Crystals of space group I4/mmm that contain nitrogen, computed densities of states near the Fermi level

Calculations with LDA in VASP gave densities of states near the Fermi level for 11 crystals of space group I4/mmm that contain nitrogen. The results are listed below. The column for mean atomic mass is not a result of the calculations. It is taken from the formula.

```
crystal    mean atomic mass (u)  DOS within 0.2 eV of the Fermi level (states/eV per atom)
Hf4CN2                      108                                                       0.46
ZrHf4N5                      88                                                       0.30
ZrNb4N5                      53                                                       0.40
Zr2VN3                       46                                                       0.57
Ti2Nb2CN3                    42                                                       0.41
Ti3Nb2N5                     40                                                       0.43
Ti2NbN3                      38                                                       0.42
Ti2NbCN2                     38                                                       0.34
ZrCr4N5                      37                                                       0.84
YSc2N3                       37                                                       0.03
Ti2VCN2                      31                                                       0.39
```

The density of states near the Fermi level varies without clear relation to the mean atomic mass. The density of states near the Fermi level is highest for ZrCr4N5 (0.84 states/eV per atom) and lowest for YSc2N3 (0.03 states/eV per atom). The mean density of states near the Fermi level is 0.53 states/eV per atom for the 4 crystals that contain zirconium. It is 0.35 states/eV per atom for the rest.